This entry collects 15 films that contain tantalum. For each one I list the minimum direct gap, surface energy and mean nearest-neighbour distance, calculated in VASP at the PBEsol level.

```
crystal           crystal structure    film  minimum direct gap (eV)  surface energy (J/m²)  mean nearest-neighbour distance (Å)
TaGe2Sb(11-20)                  R3m   3.7 Å                     0.55                  0.903                                2.506
TaAgS3(001)                    Pnma  18.4 Å                     0.39                  0.171                                2.364
NaTaN2(11-20)                  R-3m   9.3 Å                     1.46                  1.564                                2.086
LaTaO4(110)                    C2/m   7.7 Å                     4.28                  0.462                                1.975
YTaO4(100)                     P2_1   5.1 Å                     3.08                  1.172                                1.969
ScTaO4(010)                     P-1  10.2 Å                     2.54                  1.929                                1.966
NaTaO3(001)                    Pnma   5.5 Å                     3.57                  1.025                                1.964
TaInO4(001)                    P2/c   7.8 Å                     2.58                  1.471                                1.936
LaMg2TaO6(11-20)                R-3   5.6 Å                     3.45                  0.972                                1.932
Ta3N5(001)                     Cmcm   5.1 Å                     0.80                  2.077                                1.930
Ta2O5(010)                     Pmmn   6.5 Å                     2.90                  0.785                                1.926
MgTaNbO6(100)               P-42_1m   9.5 Å                     2.85                  1.079                                1.911
TaNO(110)                      C2/m  11.1 Å                     2.21                  0.934                                1.908
TaVCdO6(010)                     Cm   5.5 Å                     2.00                  0.814                                1.817
TaBO4(110)                 I4_1/amd   6.6 Å                     3.41                  1.720                                1.577
```

LaTaO4(110) has the largest minimum direct gap in the table (4.28 eV), and TaAgS3(001) has the smallest minimum direct gap (0.39 eV). There is no clear trend linking the mean nearest-neighbour distance to the minimum direct gap across these rows. LaTaO4(110) and ScTaO4(010) have nearly the same mean nearest-neighbour distance (1.975 Å and 1.966 Å), but clearly different minimum direct gaps (4.28 eV and 2.54 eV).